Calculations with PBE in SIESTA 5.4.2 provide the lattice parameter b and volume per atom of 7 crystals of space group P2_1/m that contain germanium, which are set out in the table below. Unlike the other columns, the mean atomic mass is not calculated but simply follows from the formula of each crystal.

| crystal | b (Å) | volume per atom (Å³) | mean atomic mass (u) |
|---|---|---|---|
| Si2GeN4 | 3.00 | 11.43 | 26.4 |
| Ni2SiGe | 3.41 | 13.11 | 54.5 |
| Pd4Si3Ge | 3.41 | 15.61 | 72.8 |
| VMoGe4 | 3.46 | 16.03 | 72.9 |
| Pd2SiGe | 3.47 | 15.89 | 78.4 |
| NiPtGe2 | 3.65 | 15.46 | 99.8 |
| Pt2SiGe | 3.67 | 16.24 | 122.7 |

Within this set, Pt2SiGe has the largest lattice parameter b, at 3.67 Å, whereas Si2GeN4 has the smallest lattice parameter b, at 3.00 Å. The mean atomic mass and the lattice parameter b broadly move together in this set, so that crystals with a higher mean atomic mass mostly show a larger lattice parameter b as well. Each step down the group in the series Ni2SiGe 3.41 Å, Pd2SiGe 3.47 Å, Pt2SiGe 3.67 Å brings an increase in the lattice parameter b.